For 12 crystals that contain tungsten, the mean nearest-neighbour distance and formation energy were calculated with PBE using VASP. The results are collected in the following table.

```
crystal     structure  mean nearest-neighbour distance (Å)  formation energy (eV/atom)
TaWSb2          P-6m2                                2.769                      0.4084
NiW3       Cu3Au type                                2.761                      0.1826
Sr2ZnWS6        Fm-3m                                2.589                     -0.9056
HfWSe4             Pc                                2.580                     -0.5227
TaW2MoCN3        P3m1                                2.178                     -0.4217
Hf2CrWN2         P4mm                                2.174                     -1.1350
WMo7N8             Cm                                2.152                     -0.4053
VWN2         P6_3/mmc                                2.105                     -0.7108
Cr2WMoN2         P4mm                                2.051                     -0.2121
WTeO6             R-3                                1.919                     -1.4605
WGeO4          Pmn2_1                                1.912                     -1.7092
NiWO4            P2/c                                1.897                     -1.6769
```

As a rule, though not without exceptions, a higher formation energy is accompanied by a larger mean nearest-neighbour distance. The trend does not hold for all pairs. The formation energy of Cr2WMoN2 is higher than that of Sr2ZnWS6 (-0.2121 eV/atom against -0.9056 eV/atom), but its mean nearest-neighbour distance is smaller (2.051 Å against 2.589 Å). Separating out the 3 crystals that contain oxygen gives a mean formation energy of -1.6155 eV/atom for this subset and -0.4136 eV/atom for the others. The crystals TaWSb2 and WGeO4 mark the two ends of the range in formation energy, with 0.4084 eV/atom and -1.7092 eV/atom, respectively. It should be kept in mind that not every crystal considered here is known to be synthesisable. Some exist only as calculated structures.